# Survey of crystals of space group I4/mmm with respect to minimum optical phonon frequency and volume per atom

Calculations with r2SCAN in VASP were carried out for 8 crystals of space group I4/mmm. The table gives the resulting minimum optical phonon frequency and volume per atom.

| crystal | min. optical phonon at Γ (cm⁻¹) | volume per atom (Å³) |
|---|---|---|
| Zr2Ag | 116 | 21.294 |
| Ag3Sn | 81 | 18.900 |
| Bi2SeO2 | 20 | 18.663 |
| Ti2Ag | 129 | 17.110 |
| Sb2SeO2 | -102 | 16.863 |
| CeCu2Si2 | 88 | 16.119 |
| Al3W | 193 | 14.899 |
| As2SeO2 | -244 | 14.245 |

The highest minimum optical phonon frequency in the table belongs to Al3W (193 cm⁻¹), the lowest to As2SeO2 (-244 cm⁻¹). Sorting the crystals by volume per atom does not bring out any consistent trend in the minimum optical phonon frequency. Ti2Ag and Sb2SeO2 differ little in volume per atom, with 17.110 Å³ and 16.863 Å³ respectively, but considerably in minimum optical phonon frequency, with 129 cm⁻¹ and -102 cm⁻¹.

Negative entries in the phonon frequency table represent imaginary frequencies. Their presence means the structure is not stable in the form considered.